In this example, GPAW and r2SCAN were used to calculate the density and band gap for 10 crystals of space group Imm2 that contain sulfur, and the results are collected in the table below. One caution: a calculation like this cannot show that all of these crystals can be made, and some of them exist only on paper.

```
crystal       density (g/cm³)  band gap (eV)
GeAs2Te2S2                5.1           0.00
Sn2SeS3                   4.7           1.04
BaSrSn2S6                 4.4           0.24
TaNbCS                    9.8           0.00
Ti2Cr2CuAgS8              4.0           0.00
Ti2SeS                    5.4           0.00
Hf2SeS                   10.6           0.00
Cd2HgTe2S                 6.2           0.51
MgZn2Hg2S5                5.3           1.48
Zn2CdHg2S5                5.8           1.03
```

Next, look at band gap against density. Here the values do not follow any clear pattern.